This table reports the volume per atom and density of 13 crystals that contain titanium, calculated with r2SCAN using the unnamed code. The mean atomic mass is not a calculated result but follows directly from the chemical formula.

| crystal | structure | volume per atom (Å³) | mean atomic mass (u) | density (g/cm³) |
|---|---|---|---|---|
| TiPt8 | I4/mmm | 15.18 | 178.7 | 19.556 |
| Ti2Hg | P6/mmm | 17.68 | 98.8 | 9.279 |
| Ti3Pt | Pm-3n | 15.86 | 84.7 | 8.867 |
| TiCo3 | Cu3Au type | 11.53 | 56.2 | 8.091 |
| TiCo | P4mm | 13.35 | 53.4 | 6.643 |
| BaTiO3 | Cmmm | 12.75 | 46.6 | 6.074 |
| CsTi3 | Cu3Au type | 20.47 | 69.1 | 5.607 |
| SrTiO3 | I4/mcm | 11.91 | 36.7 | 5.114 |
| Ti3C2 | P-3m1 | 12.06 | 33.5 | 4.616 |
| CsTi | P4/mmm | 36.18 | 90.4 | 4.149 |
| TiO2 | Pbca | 10.70 | 26.6 | 4.131 |
| TiSi | rock salt | 16.47 | 38.0 | 3.829 |
| TiO2 | I4/m | 11.86 | 26.6 | 3.728 |

Moving to entries with a higher mean atomic mass, one usually finds that the density is higher as well. Compared with TiCo, CsTi has a higher mean atomic mass (90.4 u vs. 53.4 u) and still a lower density (4.149 g/cm³ vs. 6.643 g/cm³), contrary to the trend. Despite its heavier atoms, CsTi is less dense than TiCo. The reason is the larger room each atom of CsTi occupies, 36.18 Å³ compared with 13.35 Å³, since density is mean atomic mass over volume per atom. At the upper end of the range of density lies TiPt8 with 19.556 g/cm³, and at the lower end TiO2 (I4/m) with 3.728 g/cm³.